All values in the table are calculated. They cover the density of states near the Fermi level, substitution energy, change in volume per atom and distance to the site's neighbours of 7 chromium-doped crystals that contain nitrogen and come from PBEsol runs in the unnamed plane-wave code.

| crystal | crystal structure | defect | DOS within 0.4 eV of the Fermi level (states/eV per atom) | substitution energy (eV) | change in volume (%) | mean distance to neighbours (Å) |
|---|---|---|---|---|---|---|
| TiN | rock salt | Cr-doped, cell of 32 atoms | 0.424 | 2.997 | −0.6 | 2.076 |
| WN | WC type | Cr-doped, cell of 36 atoms | 0.501 | −1.321 | −0.7 | 2.194 |
| MoN | WC type | Cr-doped, cell of 36 atoms | 0.548 | −0.296 | −0.9 | 2.141 |
| TaMo3N4 | P-3m1 | Cr-doped, cell of 32 atoms | 0.393 | 0.089 | −1.0 | 2.148 |
| HfWN2 | P-6m2 | Cr-doped, cell of 36 atoms | 0.239 | 0.411 | −1.0 | 2.136 |
| W3Mo2N5 | Cm | Cr-doped, cell of 30 atoms | 0.515 | −1.052 | −1.0 | 2.179 |
| NbN | WC type | Cr-doped, cell of 36 atoms | 0.154 | 1.858 | −1.3 | 2.164 |

The highest substitution energy belongs to Cr-doped TiN (2.997 eV), the lowest substitution energy to Cr-doped WN (−1.321 eV). The substitution energy generally runs against the distance to the site's neighbours: where one is larger, the other is usually lower. Not every pair fits. Cr-doped NbN has a distance to the site's neighbours of 2.164 Å and Cr-doped MoN one of 2.141 Å, yet the substitution energy of Cr-doped NbN (1.858 eV) is higher than that of Cr-doped MoN (−0.296 eV). Of the crystals listed, 3 contain tungsten. Their mean substitution energy is −0.654 eV, compared with 1.162 eV for the rest. All defects are neutral, with energies given for atoms exchanged with the pure elements.